The minimum direct gaps given below for 15 crystals with the cubic perovskite structure come from calculations with HSE06@PBE in GPAW. All structures were relaxed with r2SCAN before these calculations. The mean atomic mass is not a result of the calculations but follows directly from the formula.

```
crystal  mean atomic mass (u)  minimum direct gap (eV)
CsCaF3                  46.00                    9.264
NaMgF3                  20.86                    8.782
KCdF3                   41.70                    7.050
CsCaCl3                 55.87                    6.922
CsCaBr3                 82.54                    5.810
NaTaO3                  50.39                    4.875
CaSnO3                  41.36                    4.589
KTaO3                   53.61                    4.525
NaCdCl3                 48.35                    4.016
SrSnO3                  50.87                    4.000
AgNbO3                  49.75                    3.643
BaSnO3                  60.81                    2.943
CsCdBr3                 97.01                    2.209
NaGeI3                  95.26                    0.615
TlGeI3                 131.54                    0.584
```

The mean atomic mass tends to run against the minimum direct gap, being lower for most crystals whose minimum direct gap is larger. A counterexample is CsCaBr3, whose minimum direct gap (5.810 eV) is larger than that of AgNbO3 (3.643 eV) but whose mean atomic mass (82.54 u) is higher than the value for AgNbO3 (49.75 u).